The minimum optical phonon frequency and estimated Vickers hardness listed here for 8 crystals that contain boron are calculated values (PET-OMAD-S+D3(BJ), UPET).

| crystal | structure | min. optical phonon at Γ (cm⁻¹) | estimated Vickers hardness (GPa) |
|---|---|---|---|
| B5SbAs2P2 | I-4m2 | 109.0 | 16.1 |
| GaB2Sb2As | Imm2 | 86.6 | 8.7 |
| Al2B2AsP3 | Amm2 | 99.4 | 8.6 |
| Al2BSbAs2 | I-4m2 | 62.6 | 5.6 |
| Al2BSb2As | I-4m2 | 69.0 | 5.4 |
| Al2In4B2Sb3As5 | C2 | 39.8 | 4.5 |
| Al2In4B2Sb3As5 | Pm | 37.9 | 4.4 |
| Al2In4B2Sb3As5 | P1 | 36.2 | 4.2 |

Of all entries, B5SbAs2P2 reaches the highest minimum optical phonon frequency, 109.0 cm⁻¹, while Al2In4B2Sb3As5 (P1) has the lowest minimum optical phonon frequency, 36.2 cm⁻¹. In this table, a higher estimated Vickers hardness usually comes with a higher minimum optical phonon frequency. An exception: GaB2Sb2As has a higher estimated Vickers hardness than Al2B2AsP3 (8.7 GPa against 8.6 GPa), yet its minimum optical phonon frequency is lower (86.6 cm⁻¹ against 99.4 cm⁻¹). The 3 crystals that contain indium have a mean minimum optical phonon frequency of 38.0 cm⁻¹, the others one of 85.3 cm⁻¹. These results say nothing about whether every crystal listed can be made. Some have only been proposed on paper.